**Crystals of three elements: band gaps**

For this comparison I took 13 crystals of three elements and calculated their band gaps with HSE06, using VASP. I used crystal structures that had already been relaxed with PBEsol. Unlike the other values, the mean atomic mass comes straight from the chemical formula.

| crystal | structure | band gap (eV) | mean atomic mass (u) |
|---|---|---|---|
| GaIn2Sb3 | Cmcm | 0.00 | 110.77 |
| Sn2TeS | P4/mmm | 0.00 | 99.27 |
| KAgTe | P4/nmm | 1.63 | 91.52 |
| Cs4SnS4 | P-43m | 3.52 | 86.51 |
| Ta2Nb3P5 | P-6m2 | 0.00 | 79.55 |
| ZnCd3S4 | P-43m | 2.42 | 66.36 |
| Zn4PbS5 | R3m | 1.44 | 62.90 |
| BaPbF6 | R-3m | 5.03 | 57.31 |
| ScInN2 | Pm | 2.65 | 46.95 |
| La2Ti2O7 | Fd-3m | 4.36 | 44.14 |
| ZrNF | P-43m | 3.75 | 41.41 |
| Cs2MnH6 | Fm-3m | 4.30 | 36.31 |
| ZrSiO4 | C2 | 6.40 | 30.55 |

The band gap and the mean atomic mass largely move against each other: the larger the one, the lower the other, as a rule. The tendency does not hold for Cs4SnS4 compared with Zn4PbS5. Although the band gap of Cs4SnS4 is larger (3.52 eV against 1.44 eV), its mean atomic mass, 86.51 u, is higher than the 62.90 u of Zn4PbS5.